### Table: effective hole mass and effective electron mass for crystals of space group Pmc2_1

Below are 6 crystals of space group Pmc2_1 with their effective hole mass and effective electron mass. The values were calculated with rev-vdW-DF2, using Quantum ESPRESSO 7.5. The mean atomic mass column comes from the formula, not from the calculations.

| crystal | hole mass (mₑ) | mean atomic mass (u) | electron mass (mₑ) |
|---|---|---|---|
| WMoO6 | 1.746 | 47.0 | 0.796 |
| GeSnO2 | 0.612 | 55.8 | 0.396 |
| Sb4Se3S3 | 0.663 | 82.0 | 0.392 |
| Ge2SeS | 0.443 | 64.1 | 0.247 |
| Ge4Se3S | 0.375 | 69.9 | 0.232 |
| Sn2SeS | 0.454 | 87.1 | 0.185 |

WMoO6 has the largest effective electron mass in the table (0.796 mₑ). The smallest effective electron mass belongs to Sn2SeS (0.185 mₑ). There is a tendency for the mean atomic mass to be lower in crystals whose effective electron mass is larger. An exception is Sb4Se3S3: its effective electron mass is larger than that of Ge2SeS (0.392 mₑ against 0.247 mₑ), yet its mean atomic mass is higher (82.0 u against 64.1 u). For GeSnO2 and Sb4Se3S3, the effective electron mass hardly differs (0.396 mₑ, 0.392 mₑ), while the mean atomic mass does (55.8 u, 82.0 u).